Computed values of densities in crystals that contain tellurium

CP2K 2026.2 was used with LDA to calculate densities. The calculations cover 9 crystals that contain tellurium. The table below gives the results. Mean atomic masses are taken from the chemical formulas. They are not outputs of the calculations.

\begin{tabular}{lrrr}
\hline
crystal & structure & density (g/cm³) & mean atomic mass (u) \\
\hline
Bi2Te3 & C2/m & 7.9 & 160 \\
Cd3HgTe4 & P-43m & 6.5 & 131 \\
Ge2BiSbTe2Se3 & Cm & 6.6 & 108 \\
NiTe2 & Pa-3 & 8.3 & 105 \\
Ge2Sb4Te5S3 & Pm & 6.0 & 98 \\
Ga4Te3Se3 & Cm & 6.2 & 90 \\
Zn4Te2SeS & P-42m & 5.5 & 78 \\
Mg4Te3Se & P-4m2 & 3.7 & 70 \\
Mg2TeSe & R3m & 3.6 & 64 \\
\hline
\end{tabular}

Sorting by mean atomic mass gives a rough picture of the density. Crystals with a higher mean atomic mass mostly also have a higher density. Compare Cd3HgTe4 with NiTe2. The mean atomic mass is 131 u for Cd3HgTe4 and 105 u for NiTe2, so it is higher for Cd3HgTe4. The density is 6.5 g/cm³ for Cd3HgTe4 and 8.3 g/cm³ for NiTe2, which is lower for Cd3HgTe4. More room per atom explains why Cd3HgTe4 is less dense than NiTe2. The volume per atom is 33.64 Å³ for Cd3HgTe4 and 20.90 Å³ for NiTe2. This outweighs the heavier atoms of Cd3HgTe4. The density ranges from 3.6 g/cm³ for Mg2TeSe to 8.3 g/cm³ for NiTe2. Averaged over the 5 crystals that contain selenium, the density is 5.1 g/cm³. Averaged over the others, it is 7.2 g/cm³. The volumes here come from LDA, which usually gives slightly smaller values than measured. The densities are slightly too high as a consequence.